## Results for crystals of space group P-3m1 that contain nitrogen: maximum zone-centre phonon frequency without LO shift, lattice parameter a and minimum optical phonon frequency

The maximum zone-centre phonon frequency without LO shift, lattice parameter a and minimum optical phonon frequency of 6 crystals of space group P-3m1 that contain nitrogen were computed with the unnamed plane-wave code, using LDA, and are shown in the following table.

\begin{tabular}{lrrr}
\hline
crystal & max. phonon at Γ, no LO shift (cm⁻¹) & a (Å) & min. optical phonon at Γ (cm⁻¹) \\
\hline
ScInN2 & 573 & 3.6887 & 114.66 \\
YSc2N3 & 627 & 3.2268 & 158.05 \\
Sc2InN3 & 630 & 3.1913 & 123.35 \\
YAl2N3 & 727 & 3.0566 & 139.62 \\
MgBe2N2 & 811 & 2.9079 & 334.24 \\
InBN2 & 1514 & 3.5622 & -600.50 \\
\hline
\end{tabular}

The lattice parameter a ranges from 2.9079 Å for MgBe2N2 to 3.6887 Å for ScInN2. There is a tendency for the minimum optical phonon frequency to be lower when the lattice parameter a is larger. The tendency does not hold for ScInN2 and InBN2. With 3.6887 Å against 3.5622 Å, ScInN2 has the larger lattice parameter a, but with 114.66 cm⁻¹ against -600.50 cm⁻¹, its minimum optical phonon frequency is higher. If we separate the 3 crystals that contain indium from the rest, their mean lattice parameter a is 3.4807 Å, against 3.0638 Å for the rest. Read the phonon frequencies in the table with care. A negative value denotes an imaginary frequency, and this tells us that the structure is not stable in this form.